We calculated band gaps for 15 crystals of four elements with r2SCAN, using GPAW, and put the results in the table below. Before any of this, the crystal structures were relaxed using PBE. The mean atomic mass follows directly from the chemical formula, so no calculation was needed for it.

```
crystal	structure	mean atomic mass (u)	band gap (eV)
CoNi2PtSi8	P4mm	49.7	0.0
Na3VAs2Cl2	Fmm2	42.6	0.7
LaYAl2O6	P4/mmm	37.8	3.6
CaLiGaF6	P-31c	25.6	7.2
CaLiAlAs2	Pmmm	44.8	0.0
Al2GaAsP2	Imm2	43.4	1.8
ZrHfSi2O8	I-4m2	37.8	5.2
Mg2TaAlO6	Fm-3m	35.3	2.4
Sr2TiRuO6	I4/m	42.0	0.0
ScAlInN3	P3m1	38.1	2.1
AlGaBSb3	C222_1	78.8	0.8
KLaRu2Se6	P4/mmm	85.4	0.0
Cs2InAuBr6	Fm-3m	105.7	0.0
Ga4SbAsP2	P-42m	67.2	0.6
AlInSbP	P3m1	73.6	0.0
```

Band gap and mean atomic mass mostly pull in opposite directions in this table. AlGaBSb3 and Sr2TiRuO6 don't follow the trend. The band gap of AlGaBSb3 is 0.8 eV, that of Sr2TiRuO6 0.0 eV, yet AlGaBSb3 has the higher mean atomic mass: 78.8 u against 42.0 u.